Calculated values of band gap and ionisation energy for a set of films with (11-20) faces

This table collects 12 films with (11-20) faces. Their band gap and ionisation energy were calculated with CP2K at the PBE level. Before these calculations, the crystal structures had been relaxed with r2SCAN.

| crystal | crystal structure | film | band gap (eV) | ionisation energy (eV) |
|---|---|---|---|---|
| KSrCO3F(11-20) | P-6m2 | 13.1 Å | 3.6 | 5.40 |
| Al2O3(11-20) | R3m | 7.5 Å | 3.3 | 6.56 |
| GaIn4P5(11-20) | R3m | 8.2 Å | 1.4 | 5.28 |
| Cd2HgTeS2(11-20) | P3m1 | 8.6 Å | 1.3 | 5.38 |
| Hg5Te2S3(11-20) | R3m | 8.8 Å | 1.0 | 5.17 |
| Al3SbAs2(11-20) | P3m1 | 8.3 Å | 1.0 | 5.02 |
| MgCdS2(11-20) | R-3m | 7.6 Å | 0.9 | 5.28 |
| GaIn2Sb2As(11-20) | P3m1 | 8.8 Å | 0.8 | 4.63 |
| Rb2PdC2(11-20) | P-3m1 | 8.0 Å | 0.7 | 2.65 |
| Rb2PtC2(11-20) | P-3m1 | 11.0 Å | 0.7 | 1.95 |
| GaInSb2(11-20) | R3m | 9.1 Å | 0.7 | 4.58 |
| Na2PdC2(11-20) | P-3m1 | 8.9 Å | 0.6 | 3.73 |

If you sort by ionisation energy, Al2O3(11-20) comes out on top with 6.56 eV, while Rb2PtC2(11-20) sits at the bottom with 1.95 eV. As a rule of thumb for this set, the larger the band gap, the higher the ionisation energy, with some exceptions.

An example that goes the other way: the band gap of Rb2PtC2(11-20) (0.7 eV) is larger than that of Na2PdC2(11-20) (0.6 eV), and still Rb2PtC2(11-20) has a lower ionisation energy, 1.95 eV compared with 3.73 eV. If you split the table, the 4 crystals that contain carbon come to a mean ionisation energy of 3.43 eV, compared with 5.24 eV for the rest.